Table of density and volume per atom: crystals that contain titanium

Here we compare 7 crystals that contain titanium by their density and volume per atom. The values are not measured but calculated, with r2SCAN in GPAW 26.7.0. The mean atomic mass follows from the formula of each crystal and is not among the calculated results.

| crystal | structure | density (g/cm³) | volume per atom (Å³) | mean atomic mass (u) |
|---|---|---|---|---|
| TiGe2 | Fddd | 6.696 | 16.0 | 64.4 |
| Ti2GaC | P6_3/mmc | 5.413 | 13.6 | 44.4 |
| BaTiO3 | cubic perovskite | 6.023 | 12.9 | 46.6 |
| TiSi | Cmmm | 4.382 | 14.4 | 38.0 |
| TiS2 | CdI2 type | 3.239 | 19.1 | 37.3 |
| Ti2AlC | P6_3/mmc | 4.039 | 13.8 | 33.7 |
| TiSeS | P3m1 | 4.050 | 21.7 | 53.0 |

On the whole, the mean atomic mass is higher where the density is higher, though the tendency is not without exceptions. Not every pair fits, however. For Ti2GaC and TiSeS the density is 5.413 g/cm³ and 4.050 g/cm³, and the mean atomic mass is 44.4 u and 53.0 u, so the higher density here goes with the lower mean atomic mass. The heavier atoms of TiSeS would by themselves make it denser than Ti2GaC. They occupy more space, however, at 21.7 Å³ per atom against 13.6 Å³, and this is what makes TiSeS the less dense crystal, because density is the mean atomic mass divided by the volume per atom. Ti2AlC and TiSeS have nearly the same density (4.039 g/cm³ and 4.050 g/cm³), but clearly different mean atomic mass (33.7 u and 53.0 u).